Listed below are 9 films with (10-10) faces that contain nickel, each with its surface energy, density of states near the Fermi level, work function and mean nearest-neighbour distance as calculated with r2SCAN in VASP 6.6.1.

| crystal | crystal structure | film | surface energy (J/m²) | DOS within 0.2 eV of the Fermi level (states/eV per atom) | work function (eV) | mean nearest-neighbour distance (Å) |
|---|---|---|---|---|---|---|
| HfAlNi(10-10) | P-62m | 17.7 Å | 2.428 | 0.5 | 4.0 | 2.528 |
| NiS(10-10) | NiAs type | 5.9 Å | 0.440 | 0.5 | 5.5 | 2.301 |
| HfNi2Sb(10-10) | P6_3/mmc | 7.2 Å | 2.078 | 0.5 | 3.9 | 2.425 |
| NiAs(10-10) | NiAs type | 12.5 Å | 0.911 | 0.5 | 5.0 | 2.381 |
| TiGaNi(10-10) | P-62m | 17.4 Å | 2.365 | 0.6 | 4.2 | 2.467 |
| NiCuSb2(10-10) | P-3m1 | 10.5 Å | 0.735 | 0.4 | 4.6 | 2.529 |
| NiRuSi(10-10) | P-62m | 5.8 Å | 2.255 | 1.0 | 5.0 | 2.382 |
| NiSe(10-10) | NiAs type | 15.8 Å | 0.538 | 0.6 | 5.2 | 2.458 |
| ZrAlNi(10-10) | P-62m | 11.8 Å | 2.279 | 0.6 | 3.7 | 2.537 |

Of the crystals listed, HfAlNi(10-10) has the highest surface energy, 2.428 J/m², and NiS(10-10) the lowest, 0.440 J/m². Where the surface energy is higher, the work function is usually smaller. An exception appears with HfAlNi(10-10) and ZrAlNi(10-10). Although HfAlNi(10-10) has the higher surface energy (2.428 J/m² against 2.279 J/m²), its work function of 4.0 eV is larger than the 3.7 eV of ZrAlNi(10-10). A further exception is found for TiGaNi(10-10) and HfNi2Sb(10-10). TiGaNi(10-10) has the higher surface energy (2.365 J/m² against 2.078 J/m²), yet its work function of 4.2 eV is larger than the 3.9 eV of HfNi2Sb(10-10). Despite almost equal surface energies, 2.255 J/m² for NiRuSi(10-10) and 2.279 J/m² for ZrAlNi(10-10), the two differ clearly in work function: 5.0 eV against 3.7 eV.